**Computed maximum gap near the Fermi level and maximum shift of a host atom for lithium interstitials**

Here we compare 6 lithium interstitials by their maximum gap near the Fermi level and maximum shift of a host atom. Every value comes from an rVV10 calculation in the unnamed code.

| crystal | crystal structure | defect | max. gap near the Fermi level (eV) | max. shift of a host atom (Å) |
|---|---|---|---|---|
| GeSnO2 | P4/nmm | Li interstitial, cell of 33 atoms | 0.886 | 0.17 |
| MgCl2 | CdI2 type | Li interstitial, +1% biaxial strain in the (0001) plane, cell of 28 atoms | 4.857 | 0.31 |
| Se | P3_121 | Li interstitial, +3% biaxial strain in the (0001) plane, cell of 28 atoms | 0.725 | 0.26 |
| Ge3As2P | C2/m | Li interstitial, cell of 37 atoms | 0.217 | 0.20 |
| Ge3SnTe2Se2 | Pm | Li interstitial, cell of 33 atoms | 0.397 | 0.67 |
| MoS2 | P6_3/mmc | Li interstitial, cell of 25 atoms | 0.752 | 0.96 |

Between the Li interstitial in Ge3As2P, at 0.217 eV, and the Li interstitial in MgCl2, at 4.857 eV, lie the maximum gaps near the Fermi level of all the other crystals. The maximum gap near the Fermi level and the maximum shift of a host atom show no clear relation in this table.